Calculated mean nearest-neighbour distance, surface energy and density of states near the Fermi level of films that contain gallium

Below are 12 films that contain gallium with their mean nearest-neighbour distance, surface energy and density of states near the Fermi level. The values come from LDA calculations run in GPAW.

| crystal | crystal structure | film | mean nearest-neighbour distance (Å) | surface energy (J/m²) | DOS within 0.2 eV of the Fermi level (states/eV per atom) |
|---|---|---|---|---|---|
| Nb2GaC(10-10) | P6_3/mmc | 8.0 Å | 2.2578 | 3.14 | 0.7 |
| Mn3Ga(0001) | P6_3/mmc | 8.1 Å | 2.3505 | 2.04 | 1.2 |
| ZnGaNiBi(11-20) | P3m1 | 4.1 Å | 2.3707 | 0.88 | 0.7 |
| MnCrGa2(110) | Heusler | 8.2 Å | 2.5149 | 1.81 | 0.9 |
| MnGaSn(100) | P4/nmm | 6.1 Å | 2.5210 | 1.35 | 0.8 |
| Ga2Cu(001) | P4/mmm | 17.3 Å | 2.5372 | 1.19 | 0.4 |
| NaZn2Ga2(100) | I4/mmm | 7.9 Å | 2.5844 | 0.82 | 0.5 |
| LaGa3Pd(100) | I-4m2 | 6.3 Å | 2.6044 | 1.32 | 0.6 |
| YTi2Ga4(101) | I4/mmm | 8.3 Å | 2.6077 | 1.61 | 0.8 |
| GaInSb2(11-20) | R3m | 6.6 Å | 2.6628 | 0.58 | 0.1 |
| TiNbGa2(110) | Pmmm | 6.8 Å | 2.7063 | 1.86 | 0.9 |
| YMgGa(10-10) | P-62m | 12.3 Å | 2.8084 | 1.52 | 0.7 |

In most pairs of crystals, the one with the higher density of states near the Fermi level also has the higher surface energy. Compare MnCrGa2(110) with Nb2GaC(10-10). With 0.9 states/eV per atom against 0.7 states/eV per atom, MnCrGa2(110) has the higher density of states near the Fermi level. Its surface energy, however, is lower, at 1.81 J/m² against 3.14 J/m².